Calculated electron affinity, ionisation energy and band gap of single layers that contain fluorine

Below are the electron affinity, ionisation energy and band gap of 6 single layers that contain fluorine. They were calculated with PBE. The program was the unnamed code.

```
crystal,electron affinity (eV),ionisation energy (eV),band gap (eV)
AlF3,2.24,10.6,8.39
SiF4,3.87,10.7,6.79
CaBiS2F,4.23,5.1,0.92
BaCaBi2S4F2,4.42,5.3,0.91
BaBiS2F,4.51,5.5,0.96
PbF4,7.92,10.5,2.59
```

Where the ionisation energy is higher, the band gap is usually larger too. SiF4 and AlF3 form an exception. SiF4 has the higher ionisation energy of the two, with 10.7 eV against 10.6 eV. Its band gap, however, is smaller, with 6.79 eV against 8.39 eV. Of the crystals in the table, 3 contain sulfur. For these, the band gap averages 0.93 eV. For the rest, it averages 5.92 eV. In ionisation energy, SiF4 and PbF4 hardly differ (10.7 eV and 10.5 eV). In band gap they differ clearly (6.79 eV and 2.59 eV).